Energy above the bulk and mean nearest-neighbour distance across single layers

The table below covers 15 single layers and gives the energy above the bulk and mean nearest-neighbour distance of each. SevenNet-l3i5+D3(BJ) calculations in SevenNet 0.13.0 supply every value.

| crystal | energy above the bulk (J/m²) | mean nearest-neighbour distance (Å) |
|---|---|---|
| MgAlGaS4 | 0.581 | 2.3350 |
| W4Se7S | 0.576 | 2.5002 |
| Bi2Sb2Te3Se3 | 0.434 | 2.9063 |
| Sb4Te3Se3 | 0.428 | 2.9080 |
| ZrHf2Se6 | 0.423 | 2.6783 |
| PtSn2Se2S4 | 0.417 | 2.5177 |
| MnBi2Te2Se2 | 0.414 | 2.9007 |
| BiSb3Te3Se3 | 0.409 | 2.8786 |
| Bi2Se2S | 0.401 | 2.8791 |
| Bi2Se3 | 0.391 | 2.9029 |
| LiCuBr2 | 0.342 | 2.4944 |
| GaGeTe | 0.329 | 2.5190 |
| AlSe | 0.293 | 2.4721 |
| Zr2BrN2Cl | 0.289 | 2.3751 |
| CdCl2 | 0.204 | 2.6591 |

In these data, the mean nearest-neighbour distance does not follow the energy above the bulk in any clear way. For the 4 crystals that contain sulfur, the energy above the bulk averages 0.494 J/m², compared with 0.360 J/m² for the rest.